Let me start with what is in the table: 17 crystals that contain aluminium and their linear thermal expansion coefficient at 300 K and volume per atom, each value from a VASP calculation with PBEsol.

```
crystal	structure	linear thermal expansion at 300 K (×10⁻⁶/K)	volume per atom (Å³)
AlIn3As4	P-4m2	4.85	26.767
AlGa3Sb4	P-43m	5.80	28.731
SrAl2H2	P-3m1	18.75	16.010
Al2Ru	Fddd	8.06	13.707
AlRh	CsCl type	8.63	13.129
Al2CuIr	P4/mmm	11.78	13.150
AlBPN	P3m1	2.99	11.432
ScAlIn2N4	R-3m	9.84	11.183
AlIn3P4	P-43m	4.09	24.027
Al3Cu	Cmmm	19.97	14.733
VAlFe2	Heusler	7.43	11.210
TiAl3	Cu3Au type	11.63	15.396
AlIn2P3	P3m1	3.70	23.652
ScAl2Ni3	P-3m1	12.63	12.856
Al3PN2	I-4m2	3.37	13.169
Al4RuOs	Cmmm	7.62	13.733
AlIn3P4	I-42m	3.63	24.009
```

If we look down the linear thermal expansion coefficient at 300 K column, Al3Cu has the largest linear thermal expansion coefficient at 300 K, 19.97 ×10⁻⁶/K, while AlBPN has the smallest linear thermal expansion coefficient at 300 K, 2.99 ×10⁻⁶/K. Sorting these crystals by volume per atom tells us nothing clear about their linear thermal expansion coefficient at 300 K. Now Al2CuIr and Al3PN2 are almost equal in volume per atom, 13.150 Å³ and 13.169 Å³, yet their linear thermal expansion coefficient at 300 K differs clearly, 11.78 ×10⁻⁶/K against 3.37 ×10⁻⁶/K. On average, the 5 crystals that contain phosphorus come to a linear thermal expansion coefficient at 300 K of 3.56 ×10⁻⁶/K, while the remaining crystals average 10.58 ×10⁻⁶/K.